**Crystals that contain molybdenum: calculated band gaps**

Below are calculated values of the band gaps for 9 crystals that contain molybdenum, obtained with PBEsol in GPAW. The crystal structures had been relaxed beforehand with PBE+D3(BJ). The mean atomic mass is not a result of the calculations but follows directly from the formula.

```
crystal       structure  mean atomic mass (u)  band gap (eV)
ReW2MoTe8            Pm                 139.2           0.00
Ta2ReMoTe4S4         Pm                 106.9           0.00
WMoSe4            P-3m1                  99.3           0.72
WMoP2I2           P-6m2                  99.3           0.00
W3MoSe5S3          P3m1                  94.9           0.33
Mo2TeSe3         Pmn2_1                  92.7           0.68
MoTeS            P6_3mc                  85.2           0.32
WMoSeS3              Cm                  75.8           0.78
CdMoTeO6        P-42_1m                  48.0           2.80
```

As a rule, though not in every case, the crystals with a larger band gap are those with a lower mean atomic mass. WMoSe4 and MoTeS run against this tendency. Although the band gap of WMoSe4 is larger, 0.72 eV as against 0.32 eV, its mean atomic mass (99.3 u) is higher than that of MoTeS (85.2 u).